This table records the volume per atom and Young's modulus calculated for 20 elemental crystals. UPET 0.3.1 was used with PET-MAD-S 1.6 throughout.

```
crystal,volume per atom (Å³),Young's modulus (GPa)
Cs (bcc),117.58,2.9
Ca (fcc),43.12,26.9
Ca (bcc),42.79,21.9
Na (bcc),37.63,9.0
Te (P3_221),36.53,21.4
Te (P3_121),36.52,21.0
Te (Pm-3m),32.43,24.1
S (P3_121),27.61,12.7
In (P6/mmm),26.32,18.0
Si (Cmcm),21.80,121.5
Li (bcc),21.36,11.9
Ge (Ia-3),21.20,101.2
Li (fcc),20.97,21.1
Nb (Fd-3m),18.63,121.1
Si (Ia-3),18.36,154.5
Ti (P6/mmm),17.12,142.2
S (Pm-3m),17.06,37.9
Al (P6_3/mmc),15.99,84.8
Mo (bcc),15.81,256.1
Cr (bcc),11.44,292.6
```

The calculated Young's modulus was highest for Cr (292.6 GPa) and lowest for Cs (2.9 GPa). Crystals with a higher Young's modulus mostly had a smaller volume per atom. One counterexample was Ca (fcc), whose Young's modulus of 26.9 GPa was higher than that of Li (bcc), at 11.9 GPa. Its volume per atom, 43.12 Å³, was nevertheless larger than the 21.36 Å³ found for Li (bcc).